**Elastic constant C13, formation energy and elastic constant C12 of crystals that contain arsenic**

Below are PET-OMat-S values of elastic constant C13, formation energy and elastic constant C12 for 15 crystals that contain arsenic, obtained with UPET.

```
crystal	structure	C13 (GPa)	formation energy (eV/atom)	C12 (GPa)
Al2B2AsN3	P3m1	80.89	-0.649	222.7
Co2NiIrAs2	P-62m	145.58	-0.043	219.2
NbCrW2As2	P4mm	67.53	-0.031	142.8
VCo2MoAs4	P-6m2	114.93	-0.276	117.8
AlCo2Ag2As	P3m1	73.65	0.051	92.4
ZrTiAs2	P-6m2	95.56	-1.019	71.5
Al6AsP2N3	P31m	67.01	-0.647	55.7
GaB3SbAs3	R3m	38.65	0.202	54.1
ScIn4SbAs5N	P3m1	33.90	-0.088	49.0
Ga5AsP4	R3m	32.12	-0.396	41.4
Cd2AsCl	R-3m	30.35	-0.404	38.0
Al2GaAs3	P3m1	30.26	-0.431	37.8
InBAsP	R3m	46.84	0.122	37.7
Ga6Sb3As2P	P3m1	25.31	-0.204	30.6
BaSrIn4As4	P-3m1	23.65	-0.607	22.3
```

A higher elastic constant C13 tends to go with a higher elastic constant C12. Compared with NbCrW2As2, ZrTiAs2 has a higher elastic constant C13, 95.56 GPa against 67.53 GPa, but a lower elastic constant C12, 71.5 GPa against 142.8 GPa. Similar elastic constant C13 (67.53 GPa for NbCrW2As2, 67.01 GPa for Al6AsP2N3) does not imply similar elastic constant C12 here: 142.8 GPa against 55.7 GPa. A mean elastic constant C13 of 111.39 GPa holds for the 3 crystals that contain cobalt, compared with 47.67 GPa for the others. The elastic constant C13 is highest for Co2NiIrAs2, at 145.58 GPa, and lowest for BaSrIn4As4, at 23.65 GPa.